## On the density of states near the Fermi level, elastic constant C11 and maximum zone-centre phonon frequency without LO shift of crystals that contain sulfur

In the table that follows, 12 crystals that contain sulfur are listed together with their density of states near the Fermi level, elastic constant C11 and maximum zone-centre phonon frequency without LO shift, as calculated with LDA in SIESTA.

```
crystal                    DOS within 0.2 eV of the Fermi level (states/eV per atom)  C11 (GPa)  max. phonon at Γ, no LO shift (cm⁻¹)
CdCu3S4 (P3m1)                                                                   0.6      110.4                                355.36
TaS2 (CdI2 type)                                                                 0.5      197.6                                381.42
CuS (P4_2/mmc)                                                                   0.4      129.3                                371.91
ReTeS (P6_3mc)                                                                   0.7      165.6                                387.01
SrGeS3 (cubic perovskite)                                                        0.5      140.0                                302.96
Ti3Pb2S2 (R-3m)                                                                  0.8      142.9                                447.54
TaMoS4 (P-6m2)                                                                   0.4      228.0                                451.26
Re2SeS3 (P3m1)                                                                   0.7      131.0                                373.68
HgSnS2 (R-3m)                                                                    0.3      102.3                                215.42
NbS2 (CdI2 type)                                                                 0.5      186.0                                408.10
NbInS4 (R-3m)                                                                    0.5      165.4                                379.31
TaWS4 (P-6m2)                                                                    0.4      239.2                                424.09
```

The highest elastic constant C11 in the table is found for TaWS4 (239.2 GPa), and the lowest elastic constant C11 for HgSnS2 (102.3 GPa). Crystals with a higher maximum zone-centre phonon frequency without LO shift tend to have a higher elastic constant C11 as well. The tendency does not hold for Ti3Pb2S2 and TaS2. Here Ti3Pb2S2 has the higher maximum zone-centre phonon frequency without LO shift (447.54 cm⁻¹, against 381.42 cm⁻¹ for TaS2), but its elastic constant C11, 142.9 GPa, is lower than the 197.6 GPa found for TaS2.